A survey of gap between filled and empty levels and maximum atomic spin moment in point defects in crystals that contain sulfur

Using VASP 6.6.1 with HSEsol, the gap between filled and empty levels and maximum atomic spin moment were calculated for 10 point defects in crystals that contain sulfur, and the results are gathered in the table. Before these calculations, all structures were relaxed with PBE.

| crystal | crystal structure | defect | gap between filled and empty levels (eV) | max. spin moment of an atom (μB) |
|---|---|---|---|---|
| MgCdS2 | P3m1 | Cu-doped, cell of 36 atoms | 1.04 | 0.50 |
| La3AgSiS7 | P6_3 | 3.57% P | 0.94 | 0.30 |
| Rb2TeS | P3 | Bi-doped, cell of 36 atoms | 0.81 | 0.45 |
| SiS2 | – | In-doped, sheet, cell of 24 atoms | 0.36 | 0.36 |
| ZrHf2S6 | – | S vacancy (next to 2 Hf and 1 Zr), sheet, cell of 26 atoms | 0.35 | 0.20 |
| Sc2CdS4 | I-4 | Zn-doped, cell of 35 atoms | 0.35 | 0.13 |
| Bi2Te2S | – | Te-on-Bi antisite, sheet, cell of 35 atoms | 0.00 | 0.07 |
| KBiS2 | R-3m | Bi-on-K antisite, cell of 28 atoms | 0.00 | 0.00 |
| LaLuSO2 | P3m1 | Ca-doped, +1.5% biaxial strain in the (0001) plane, cell of 35 atoms | 0.00 | 0.25 |
| Ge2SeS | – | 12.5% P, sheet | 0.00 | 0.11 |

Looking down the table, the crystals with a larger maximum atomic spin moment mostly show a larger gap between filled and empty levels as well. Ca-doped LaLuSO2 does not fit this tendency: its maximum atomic spin moment is larger than that of Zn-doped Sc2CdS4 (0.25 μB against 0.13 μB), yet its gap between filled and empty levels is smaller (0.00 eV against 0.35 eV).